Computed gap between filled and empty levels and maximum atomic spin moment of point defects in crystals that contain oxygen

Below are gap between filled and empty levels and maximum atomic spin moment of 8 point defects in crystals that contain oxygen. They come from HSE06 calculations run in VASP 6.6.1. All structures come from an earlier relaxation with r2SCAN.

```
crystal,crystal structure,defect,gap between filled and empty levels (eV),max. spin moment of an atom (μB)
In2O3,R-3c,"Be-doped, cell of 30 atoms",0.00,0.29
Ba3MgTaNbO9,P3m1,"Ba vacancy (site 1 of 3), cell of 29 atoms",0.00,0.54
ZnSiO3,R-3,"Au-doped, cell of 40 atoms",1.55,0.60
Zr3TiO8,I-42m,"Zr vacancy (8-fold site), cell of 23 atoms",0.68,0.69
NbPO5,P4/nmm,"Sn-doped, cell of 28 atoms",1.47,0.74
LiLa2FeO6,R-3,"Ca-doped, cell of 40 atoms",0.00,2.74
ZnCr2O4,I4_1/amd,"Cr vacancy, cell of 27 atoms",1.60,2.90
BiFeO3,R3c,"Be-doped, cell of 40 atoms",0.00,4.12
```

The gap between filled and empty levels and the maximum atomic spin moment show no clear relation in this table.